# Table of band gap and mean nearest-neighbour distance for crystals of space group Fmm2 that contain nitrogen

The table lists the band gap and mean nearest-neighbour distance of 10 crystals of space group Fmm2 that contain nitrogen, calculated with rev-vdW-DF2 in VASP.

```
crystal,band gap (eV),mean nearest-neighbour distance (Å)
BN,3.35,1.4491
B8PN7,2.08,1.4867
B8AsN7,1.78,1.4974
Al2B3N5,2.53,1.5220
B8SbN7,0.65,1.5243
Sc2B3N5,0.54,1.5568
B2SbN3,0.00,1.5606
In2B3N5,1.87,1.5743
B3Sb2N5,0.00,1.5845
GaN,0.80,1.8556
```

The band gap mostly falls as the mean nearest-neighbour distance rises: a larger mean nearest-neighbour distance tends to mean a smaller band gap. Compare In2B3N5 with B8SbN7: mean nearest-neighbour distance 1.5743 Å against 1.5243 Å, band gap 1.87 eV against 0.65 eV. The mean nearest-neighbour distance of In2B3N5 is larger, and still its band gap is larger. GaN and B2SbN3 also run against the tendency, since the mean nearest-neighbour distance is larger for GaN (1.8556 Å against 1.5606 Å) but the band gap of GaN (0.80 eV) is larger than that of B2SbN3 (0.00 eV). The 3 crystals that contain antimony have a mean band gap of 0.22 eV, the others one of 1.85 eV.